**Tabulated density and formation energy for crystals that contain iron**

For 11 crystals that contain iron, the density and formation energy were computed with the unnamed plane-wave code using PBE. The values are collected in the table below.

```
crystal                density (g/cm³)  formation energy (eV/atom)
InFe2Co4Sb (R-3m)                 8.99                        0.05
Mn3Fe2CoPt2 (C2/m)               11.11                        0.05
FeMoBiP (Pm)                      9.56                        0.04
Mn4Fe3Co4Ni4Cu (I4mm)             8.07                       -0.01
Fe4Ni3PdB8 (Cm)                   7.47                       -0.28
Fe2WB3 (Cmcm)                    10.27                       -0.30
FePtSi4 (R-3m)                    6.94                       -0.40
Fe3Co3P4 (Pmm2)                   6.63                       -0.45
KFeTe2 (C2/c)                     4.30                       -0.47
LaMnFeIr2As12 (P-1)               8.27                       -0.48
Mn3FeP4 (Pm)                      6.06                       -0.64
```

- Crystals with a higher formation energy tend to have a higher density as well.
- Counter to this trend, the formation energy of FePtSi4 (-0.40 eV/atom) is higher than that of LaMnFeIr2As12 (-0.48 eV/atom), and yet the density of FePtSi4 (6.94 g/cm³) is lower than that of LaMnFeIr2As12 (8.27 g/cm³).
- Within this set, Mn3Fe2CoPt2 shows the highest density and KFeTe2 the lowest.